## Calculated surface energy and mean nearest-neighbour distance of films that contain copper

The table below gives the surface energy and mean nearest-neighbour distance of 8 films that contain copper. All values come from r2SCAN calculations carried out in the unnamed code.

```
crystal,crystal structure,film,surface energy (J/m²),mean nearest-neighbour distance (Å)
CuSn(10-10),NiAs type,14.3 Å,0.9,2.57
Hf2CuPt(110),P4/mmm,7.0 Å,1.8,2.76
ScInCu(11-20),P6_3/mmc,9.0 Å,1.4,2.70
AlCu(11-20),R-3m,6.9 Å,1.3,2.53
CuPd(110),CsCl type,6.3 Å,1.7,2.56
CuI(110),zinc blende,8.4 Å,0.1,2.54
TaAlCu2(110),P4/mmm,4.0 Å,1.8,2.53
Cu2Ag3(101),P4/nmm,8.4 Å,1.3,2.63
```

The surface energy does not follow the mean nearest-neighbour distance in any evident way here.